We calculated formation energy, mean nearest-neighbour distance and maximum zone-centre phonon frequency without LO shift for 13 crystals of three elements with PET-MAD-S 1.6, using UPET, and put the results in the table below. The mean atomic mass follows directly from the chemical formula, so no calculation was needed for it.

```
crystal,formation energy (eV/atom),mean nearest-neighbour distance (Å),mean atomic mass (u),"max. phonon at Γ, no LO shift (cm⁻¹)"
GaAlAs2 (R3m),-0.5297,2.4566,62,361.8
TaNb2P3 (I4/mmm),-0.6346,2.4846,77,372.0
ZrSi4C5 (I-4),-0.2004,1.9135,26,823.3
WMoB4 (R3m),-0.4100,1.9397,54,877.3
InPS2 (P-6m2),0.1552,2.5168,52,407.8
GaB2P3 (P3m1),-0.2803,2.0241,31,757.9
TiMoC (P31m),-0.5826,2.1137,52,608.0
TiNbIr4 (F-43m),-0.3594,2.7152,152,295.5
Na6BiP (P-6m2),-0.4630,2.9501,47,216.3
CsLaTe2 (R-3m),-1.8144,3.4020,132,122.8
SiGe2Sn3 (Cm),0.0865,2.5407,88,359.3
SrRuN2 (P4/nmm),-0.2695,2.0836,54,734.5
BaZn2Si2 (Imm2),-0.2591,2.7296,65,283.9
```

Crystals with a larger mean nearest-neighbour distance mostly have a lower maximum zone-centre phonon frequency without LO shift. InPS2 and GaAlAs2 don't follow the trend. The mean nearest-neighbour distance of InPS2 is 2.5168 Å, that of GaAlAs2 2.4566 Å, yet InPS2 has the higher maximum zone-centre phonon frequency without LO shift: 407.8 cm⁻¹ against 361.8 cm⁻¹. Of all the crystals listed, WMoB4 comes out with the highest maximum zone-centre phonon frequency without LO shift, 877.3 cm⁻¹, while CsLaTe2 has the lowest, 122.8 cm⁻¹.